The table lists the change in volume per atom, substitution energy and distance to the site's neighbours of 17 lead-doped crystals, calculated with PBEsol in the unnamed code.

```
crystal     crystal structure                      defect  change in volume (%)  substitution energy (eV)  mean distance to neighbours (Å)
Sr2NbAlO6               Fm-3m  Pb-doped, cell of 40 atoms                   5.4                      8.51                            2.178
Zn3Al2SnO8                 Cm  Pb-doped, cell of 28 atoms                   6.6                      6.89                            2.187
ZnGa2O4                spinel  Pb-doped, cell of 28 atoms                   5.1                      4.35                            2.255
CaP                     P-62m  Pb-doped, cell of 36 atoms                   2.5                      2.45                            2.589
MoP                   WC type  Pb-doped, cell of 36 atoms                   3.3                      6.07                            2.635
LaIrGe                 I4_1md  Pb-doped, cell of 30 atoms                   1.9                      1.14                            2.678
Ni3Cu3Sb2               P-4m2  Pb-doped, cell of 32 atoms                   0.6                      0.94                            2.693
Rh                        fcc  Pb-doped, cell of 27 atoms                   2.2                      1.05                            2.740
Al2Ru                    Fddd  Pb-doped, cell of 48 atoms                   1.7                      3.24                            2.749
WMo2                     C2/m  Pb-doped, cell of 36 atoms                   1.2                      2.76                            2.812
Ti                     P6/mmm  Pb-doped, cell of 36 atoms                   0.9                     -0.11                            2.987
InCuTe2                 I-42d  Pb-doped, cell of 32 atoms                   1.2                      0.73                            3.014
MgSc                CsCl type  Pb-doped, cell of 32 atoms                  -0.2                     -1.26                            3.112
Li3Bi                   Fm-3m  Pb-doped, cell of 32 atoms                   6.1                      2.13                            3.130
Mg3Sc              Cu3Au type  Pb-doped, cell of 32 atoms                  -0.1                     -1.01                            3.160
Th3In5                   Cmcm  Pb-doped, cell of 32 atoms                   0.3                      0.19                            3.269
NaIn2TlC2               P-6m2  Pb-doped, cell of 24 atoms                  -0.7                      0.29                            3.554
```

The calculated change in volume per atom was largest for Pb-doped Zn3Al2SnO8 (6.6 %) and smallest for Pb-doped NaIn2TlC2 (-0.7 %). Crystals with a larger change in volume per atom mostly had a higher substitution energy as well. Against this tendency, the substitution energy of Pb-doped Rh (1.05 eV) was lower than that of Pb-doped WMo2 (2.76 eV), even though its change in volume per atom was larger (2.2 % against 1.2 %). The comparison of Pb-doped Li3Bi with Pb-doped MoP gave another exception. Pb-doped Li3Bi had the larger change in volume per atom, at 6.1 % against 3.3 %, and yet its substitution energy was lower, at 2.13 eV against 6.07 eV. The 3 crystals that contain oxygen had a mean change in volume per atom of 5.7 %, the others one of 1.5 %.